This table presents the band gaps of 11 crystals that contain tellurium. The values were computed with optB88-vdW using CP2K. Before the calculations, the structures were relaxed with r2SCAN+D3(BJ). Unlike the other columns, the mean atomic mass is determined by the formula alone and was not calculated.

```
crystal     structure  mean atomic mass (u)  band gap (eV)
Re4Te3SeS4         Pm                   111           0.00
TiPtTe2Se2         Pm                   109           0.00
In2TeSe            Cm                   109           0.23
Sn2TeSe3         P3m1                   100           0.00
Pt5Te3Se6S       P3m1                   124           0.00
Mo4Te3SeS4         Pm                    81           0.75
Mo2TeSe3         P3m1                    93           0.66
W2TeSe3          P3m1                   122           0.85
W3MoTe2Se6       Pmm2                   115           0.83
Na4SrTe2F2     P4/mmm                    53           0.38
HfTe2       CdI2 type                   145           0.00
```

A similar mean atomic mass does not imply a similar band gap: Pt5Te3Se6S and W2TeSe3 have mean atomic masses of 124 u and 122 u but band gaps of 0.00 eV and 0.85 eV. In these data the band gap shows no consistent dependence on the mean atomic mass.